## Data brief: mean nearest-neighbour distance, maximum atomic spin moment and formation energy of crystals that contain manganese

This brief covers 8 crystals that contain manganese. For each, it gives mean nearest-neighbour distance, maximum atomic spin moment and formation energy. The values come from PBE calculations run in Quantum ESPRESSO.

| crystal | structure | mean nearest-neighbour distance (Å) | max. spin moment of an atom (μB) | formation energy (eV/atom) |
|---|---|---|---|---|
| MnCdS2 | R3m | 2.455 | 4.153 | −0.60 |
| MnFePd6 | Fm-3m | 2.762 | 3.942 | −0.18 |
| MnAuAs | P4/nmm | 2.598 | 3.582 | 0.06 |
| MnCoCuPd | Pmm2 | 2.538 | 3.506 | 0.05 |
| Mn2BiSbO6 | R3 | 2.033 | 3.333 | −1.40 |
| BaMnO3 | P6_3/mmc | 2.110 | 2.450 | −2.27 |
| MnMoB2 | I4_1md | 2.036 | 1.832 | −0.47 |
| Mn4GeS8 | F-43m | 2.239 | 0.973 | −0.52 |

The mean nearest-neighbour distance and the formation energy tend to rise together. Crystals with a larger mean nearest-neighbour distance mostly have a higher formation energy. Compare MnCdS2 with MnMoB2. The mean nearest-neighbour distance of MnCdS2 is larger, at 2.455 Å against 2.036 Å. The formation energy of MnCdS2 is lower, at −0.60 eV/atom against −0.47 eV/atom. This breaks the trend.